### Computed outward shift of the neighbours and defect formation energy for point defects in crystals that contain calcium

For 11 point defects in crystals that contain calcium, the outward shift of the neighbours and defect formation energy given here were obtained from PBEsol calculations carried out with VASP.

\begin{tabular}{lrrrr}
\hline
crystal & crystal structure & defect & mean outward shift of neighbours (Å) & defect formation energy (eV) \\
\hline
CaAg & Cmcm & Ag vacancy, cell of 23 atoms & 0.003 & 0.8 \\
CaCl2 & Pnnm & Cl vacancy, cell of 23 atoms & -0.093 & 0.9 \\
SrCaAsI & Pmm2 & Sr vacancy, cell of 31 atoms & -0.923 & 2.5 \\
CaIrO3 & Cmcm & O vacancy (5-fold site), cell of 29 atoms & -0.092 & 3.3 \\
CaH2CClO3 & C2/m & Cl vacancy, cell of 31 atoms & 0.158 & 3.6 \\
CaPd2As2 & I4/mmm & As-on-Ca antisite, cell of 25 atoms & -0.002 & 3.7 \\
CaH12Br2O6 & P321 & Br vacancy, cell of 41 atoms & 0.061 & 4.0 \\
CaMg3H8 & Immm & Mg vacancy (site 1 of 2), cell of 23 atoms & 0.371 & 4.9 \\
Ca6HfO8 & Fm-3m & O vacancy (6-fold site), cell of 29 atoms & 0.036 & 7.1 \\
CaMgO4 & P2\_1/c & Mg vacancy, cell of 23 atoms & 0.172 & 7.4 \\
Ca3P2O8 & R-3m & Ca vacancy (10-fold site), cell of 51 atoms & 0.098 & 9.2 \\
\hline
\end{tabular}

- The outward shift of the neighbours is largest for the Mg vacancy in CaMg3H8, at 0.371 Å, and smallest for the Sr vacancy in SrCaAsI, at -0.923 Å.
- The defect formation energy and the outward shift of the neighbours tend to rise together: where the defect formation energy is higher, the outward shift of the neighbours is mostly larger too.
- The O vacancy in Ca6HfO8 and the Cl vacancy in CaH2CClO3 go against this: the O vacancy in Ca6HfO8 has the higher defect formation energy of the two (7.1 eV against 3.6 eV), yet its outward shift of the neighbours is smaller (0.036 Å against 0.158 Å).
- Averaged over the 3 entries that contain hydrogen, the outward shift of the neighbours is 0.197 Å, compared with -0.100 Å for the rest.